**Table: distance to the site's neighbours and change in volume per atom of point defects in crystals that contain lead**

Calculated values of distance to the site's neighbours and change in volume per atom for 10 point defects in crystals that contain lead are given below. All runs used PBE in VASP.

| crystal | crystal structure | defect | mean distance to neighbours (Å) | change in volume (%) |
|---|---|---|---|---|
| Ag5Pb2O6 | P-31m | 25% Al | 1.993 | -6.766 |
| ZrTiPb2O6 | P4mm | 16.7% Cl | 2.485 | 42.266 |
| CdPbTeSe | R3m | 14.3% Au, −0.5% biaxial strain in the (0001) plane | 2.930 | -0.010 |
| Sn4Pb2Se3S3 | Pm | 25% Sb | 2.943 | -0.602 |
| PbS | rock salt | 12.5% Au | 2.950 | -0.016 |
| Pb6Se5S | C2/m | 10% P | 2.951 | -1.817 |
| Nb3Pb | Pm-3n | 12.5% In | 2.975 | -0.330 |
| Pb3SeS2 | Cmmm | 16.7% In | 2.998 | -2.029 |
| PbSe | rock salt | S-doped, cell of 32 atoms | 3.053 | -0.604 |
| CdPbTe2 | R-3m | I-doped, cell of 28 atoms | 3.365 | 1.167 |

At the top of the range for change in volume per atom stood ZrTiPb2O6 with 16.7% Cl with 42.266 %, and at the bottom stood Ag5Pb2O6 with 25% Al with -6.766 %. No clear tendency linked the change in volume per atom to the distance to the site's neighbours among these crystals.